### Table of density of states near the Fermi level, volume per atom and density for crystals of space group Cmmm

Calculations with r2SCAN-L in VASP gave the density of states near the Fermi level, volume per atom and density listed here for 11 crystals of space group Cmmm. Unlike the other columns, the mean atomic mass was fixed by the formula alone.

| crystal | DOS within 0.2 eV of the Fermi level (states/eV per atom) | volume per atom (Å³) | density (g/cm³) | mean atomic mass (u) |
|---|---|---|---|---|
| PdPt3 | 1.943 | 15.55 | 18.47 | 172.91 |
| AuPt3 | 1.218 | 16.22 | 20.02 | 195.55 |
| HfMo2N | 0.771 | 14.62 | 10.91 | 96.10 |
| VAl | 0.627 | 14.00 | 4.62 | 38.96 |
| LuWO4 | 0.445 | 12.70 | 9.22 | 70.47 |
| LaWO4 | 0.419 | 14.53 | 7.37 | 64.46 |
| Al4Ni3Cu | 0.323 | 12.06 | 5.98 | 43.44 |
| Y3TiN4 | 0.214 | 13.14 | 5.86 | 46.33 |
| AlWO4 | 0.173 | 9.99 | 7.62 | 45.80 |
| Y3ZrN4 | 0.150 | 13.79 | 6.23 | 51.75 |
| Y3HfN4 | 0.142 | 13.62 | 7.64 | 62.65 |

For density of states near the Fermi level, the extremes were PdPt3 at 1.943 states/eV per atom and Y3HfN4 at 0.142 states/eV per atom. Where the density of states near the Fermi level was higher, the volume per atom was usually larger too. One exception was LuWO4: its density of states near the Fermi level was higher than that of Y3ZrN4 (0.445 states/eV per atom against 0.150 states/eV per atom), yet its volume per atom was smaller (12.70 Å³ against 13.79 Å³). The tendency also failed for Al4Ni3Cu and Y3HfN4. Here Al4Ni3Cu was the crystal with the higher density of states near the Fermi level, 0.323 states/eV per atom compared with 0.142 states/eV per atom, and still its volume per atom was smaller than that of Y3HfN4: 12.06 Å³ against 13.62 Å³. For Y3TiN4 0.214 states/eV per atom, Y3ZrN4 0.150 states/eV per atom, Y3HfN4 0.142 states/eV per atom, the density of states near the Fermi level went down with each step down the group.